Maximum atomic spin moment and volume per atom of crystals of space group Cmcm

Let's look at 10 crystals of space group Cmcm. We use VASP with PBEsol to calculate their maximum atomic spin moment and volume per atom, and the table sums them up.

```
crystal,max. spin moment of an atom (μB),volume per atom (Å³)
CrCoO4,0.370,10.41
TiCu2,0.550,12.87
BaMoO3,1.037,13.66
K2FeO4,1.252,17.54
FeCo6,2.309,10.91
Mn3Ga,2.310,11.71
NaCoF3,2.661,11.12
FeCN2,3.152,9.66
NaFeF3,3.646,11.44
MnSeO4,4.426,13.03
```

The volume per atom runs from 9.66 Å³ for FeCN2 up to 17.54 Å³ for K2FeO4. Volume per atom goes up and down with no clear relation to maximum atomic spin moment in these crystals. The 4 crystals that contain oxygen have a mean volume per atom of 13.66 Å³, and the others have one of 11.29 Å³.